### Density of states near the Fermi level, mean nearest-neighbour distance and work function of films with (110) faces

In this table, 6 films with (110) faces appear with their density of states near the Fermi level, mean nearest-neighbour distance and work function. None of the numbers were measured. All were calculated with r2SCAN in the unnamed code.

| crystal | crystal structure | film | DOS within 0.2 eV of the Fermi level (states/eV per atom) | mean nearest-neighbour distance (Å) | work function (eV) |
|---|---|---|---|---|---|
| In(110) | I4/mmm | 19.5 Å | 0.496 | 3.310 | 4.097 |
| Ca(110) | fcc | 7.8 Å | 1.214 | 3.816 | 2.787 |
| ZrSi2(110) | Fddd | 6.6 Å | 0.533 | 2.488 | 3.894 |
| WO2(110) | P4_2/mnm | 10.5 Å | 0.353 | 1.942 | 4.908 |
| NiSi(110) | P2_13 | 9.5 Å | 0.371 | 2.292 | 4.821 |
| Li(110) | – | 11 Å, Li at the surface | 0.476 | 3.055 | 2.907 |

On the whole, density of states near the Fermi level follows mean nearest-neighbour distance: where the mean nearest-neighbour distance is larger, the density of states near the Fermi level tends to be higher. For In(110) and ZrSi2(110) the tendency is reversed: mean nearest-neighbour distance 3.310 Å against 2.488 Å, density of states near the Fermi level 0.496 states/eV per atom against 0.533 states/eV per atom, so In(110) has the larger mean nearest-neighbour distance but the lower density of states near the Fermi level. Of all entries, Ca(110) has the highest density of states near the Fermi level (1.214 states/eV per atom) and WO2(110) the lowest (0.353 states/eV per atom).